# Band gap and electron affinity across films that contain indium

This brief covers 10 films that contain indium. For each, it gives band gap and electron affinity. The values come from PBE calculations run in VASP. Structure relaxation used a different method: r2SCAN.

```
crystal            crystal structure    film  band gap (eV)  electron affinity (eV)
InN(110)                 zinc blende  14.1 Å            0.3                    4.82
AlGaIn3Sb5(11-20)                R3m   6.8 Å            0.2                    4.45
In3SbAsP(100)                   Imm2   6.5 Å            0.2                    4.44
Ga3In3Sb2As4(010)                 Cm  19.2 Å            0.3                    4.23
InAs(110)                zinc blende   8.6 Å            0.8                    4.04
Cs2NaInCl6(110)                Fm-3m  14.8 Å            2.9                    3.93
InP(11-20)                  wurtzite   8.3 Å            1.5                    3.88
ScAlIn2N4(010)                    Cm   8.5 Å            1.2                    3.64
AlIn2As3(100)                  I-4m2   4.2 Å            1.6                    3.56
InI(001)                        Cmcm   7.0 Å            1.9                    3.35
```

Cs2NaInCl6(110) and InP(11-20) have nearly the same electron affinity: 3.93 eV and 3.88 eV. Their band gaps differ clearly: 2.9 eV and 1.5 eV. Sorting by electron affinity roughly reverses the order by band gap. The crystals with a larger electron affinity mostly show a smaller band gap. Compare InN(110) with In3SbAsP(100). The electron affinity of InN(110) is larger, at 4.82 eV against 4.44 eV. The band gap of InN(110) is larger, at 0.3 eV against 0.2 eV. This breaks the trend. Split the table by whether the crystals contain antimony. The 3 that do average 0.2 eV in band gap. The rest average 1.5 eV.